**Calculated gap between filled and empty levels and defect formation energy for point defects in crystals that contain selenium**

The values in this table are gap between filled and empty levels and defect formation energy for 8 point defects in crystals that contain selenium, calculated in GPAW at the PBEsol level.

```
crystal     crystal structure                                                      defect  gap between filled and empty levels (eV)  defect formation energy (eV)
CaSeO4                 I4_1/a                                Ca vacancy, cell of 23 atoms                                       0.0                         11.10
Bi2SeO2                I4/mmm                           Bi interstitial, cell of 26 atoms                                       0.0                          5.59
Zn2SeS                  P-4m2                                Se vacancy, cell of 31 atoms                                       1.9                          3.46
Ga2Se3                     Cc                           Ga interstitial, cell of 31 atoms                                       0.0                          3.24
MgPb5Se4S2                P-1  Se-on-Pb antisite (next to 2 S and 4 Se), cell of 36 atoms                                       0.4                          1.94
Zn6Te3Se2S                 Pm                           Se interstitial, cell of 25 atoms                                       1.0                          1.60
Zn4CdSe4S                 R3m                           Se interstitial, cell of 31 atoms                                       0.9                          1.54
ZnHgSe2                   R3m                         Hg-on-Zn antisite, cell of 28 atoms                                       0.0                          0.78
```

Comparing the defect formation energy with the gap between filled and empty levels across the table, no obvious trend shows up.